We calculated the elastic constant C44 and elastic constant C13 of 13 crystals of space group I4/mmm with PET-OMat-S in UPET 0.3.1. The table gives the values.

| crystal | C44 (GPa) | C13 (GPa) |
|---|---|---|
| ZnPb2Te2Se | 7.6 | 3.4 |
| Cs5Cd2As3 | 7.9 | 11.1 |
| Ga2In3 | 8.5 | 33.5 |
| Pb5Te4S | 10.8 | 12.0 |
| Ca | 12.9 | 14.7 |
| CsV2P2 | 19.9 | 12.4 |
| ZrH2 | 22.9 | 109.3 |
| Ag5Au4 | 32.0 | 98.4 |
| YScSi | 43.7 | 39.6 |
| Ba3Sn2O7 | 51.5 | 66.6 |
| Fe2NiO3 | 55.5 | 134.2 |
| Pa | 65.4 | 19.9 |
| TaGa3 | 66.8 | 66.1 |

Fe2NiO3 gave the highest elastic constant C13 of all the crystals listed (134.2 GPa), and ZnPb2Te2Se gave the lowest elastic constant C13 (3.4 GPa). Crystals with a higher elastic constant C44 mostly had a higher elastic constant C13 as well.

Comparing Pa with ZrH2 went against the tendency: the elastic constant C44 of Pa was higher (65.4 GPa against 22.9 GPa), yet its elastic constant C13 was lower (19.9 GPa against 109.3 GPa). Another exception was found for CsV2P2 and Ga2In3. Although the elastic constant C44 of CsV2P2 was higher (19.9 GPa, compared with 8.5 GPa for Ga2In3), its elastic constant C13 of 12.4 GPa was lower than the 33.5 GPa of Ga2In3.